## Crystals that contain silver compared by net spin moment per atom and degree of spin polarisation near the Fermi level

For 10 crystals that contain silver, we calculated the net spin moment per atom and degree of spin polarisation near the Fermi level with PW91, using FLEUR MaX-R8.1. The results are collected in the table that follows. The atomic positions and cell shapes come from an earlier relaxation with PBE, a different method from the one used for the values themselves. One column is different in kind: the mean atomic mass is simply worked out from the formula of each crystal.

| crystal | structure | mean atomic mass (u) | net moment per atom (μB) | degree of spin polarisation (%) |
|---|---|---|---|---|
| MnAl2Ag | P4/mmm | 54 | 0.5 | 13 |
| CoAg | WC type | 83 | 0.9 | 70 |
| NiAgAuPd | Cm | 117 | 0.1 | 60 |
| FeAgPd6 | P4/mmm | 100 | 0.6 | 28 |
| Ti2Ag | P6_3/mmc | 68 | 0.6 | 20 |
| TmYAg2 | Heusler | 118 | 0.3 | 81 |
| Co2Ag | CdI2 type | 75 | 1.1 | 53 |
| NiAgO2 | P6_3/mmc | 50 | 0.2 | 75 |
| TiAg | CsCl type | 78 | 0.5 | 9 |
| Co3Ni2Ag | P-3m1 | 67 | 1.0 | 71 |

Knowing the mean atomic mass of a crystal here tells us little about its degree of spin polarisation near the Fermi level. Although Ti2Ag and Co3Ni2Ag share almost the same mean atomic mass, 68 u and 67 u, the degree of spin polarisation near the Fermi level of Ti2Ag is 20 % and that of Co3Ni2Ag is 71 %.